The following table covers 11 point defects in crystals that contain silicon. The maximum atomic spin moment and gap between filled and empty levels given there were calculated in VASP with LAK. Before these calculations, the structures were relaxed with PBE.

| crystal | crystal structure | defect | max. spin moment of an atom (μB) | gap between filled and empty levels (eV) |
|---|---|---|---|---|
| TiSiC2 | P3m1 | C vacancy (site 1 of 8), cell of 47 atoms | 0.3 | 0.00 |
| Si2PbN4 | I-42d | Al-doped, cell of 28 atoms | 0.1 | 0.00 |
| ZrHfSi2O8 | I-4 | In-doped, cell of 24 atoms | 0.1 | 0.00 |
| SiGeN2O | Cm | 25% Bi | 0.3 | 0.76 |
| Si3Ge2 | Cm | Ge vacancy (next to 4 Si), cell of 29 atoms | 0.2 | 0.00 |
| SiGeO4 | Cmmm | Si vacancy, cell of 23 atoms | 0.5 | 0.00 |
| Mg2SiGeO6 | R3 | In-doped, cell of 40 atoms | 0.1 | 0.00 |
| Si2N2O | Cmc2_1 | As-doped, cell of 30 atoms | 0.4 | 1.73 |
| SiO2 | C2 | N-doped, cell of 24 atoms | 0.6 | 1.84 |
| Si3N4 | P31c | S-doped, cell of 28 atoms | 0.1 | 0.00 |
| Ge2SiN4 | R3m | Si vacancy (4-fold site), cell of 27 atoms | 0.7 | 0.46 |

There is a general tendency for the gap between filled and empty levels to be larger where the maximum atomic spin moment is larger. An exception can be seen in the Si vacancy in SiGeO4, whose maximum atomic spin moment (0.5 μB) is larger than that of SiGeN2O with 25% Bi (0.3 μB), while its gap between filled and empty levels (0.00 eV) is smaller than that of SiGeN2O with 25% Bi (0.76 eV). The tendency does not hold for the Si vacancy in Ge2SiN4 and As-doped Si2N2O either. Of these two, the Si vacancy in Ge2SiN4 has the larger maximum atomic spin moment (0.7 μB versus 0.4 μB), and yet its gap between filled and empty levels of 0.46 eV is smaller than that of As-doped Si2N2O, which is 1.73 eV.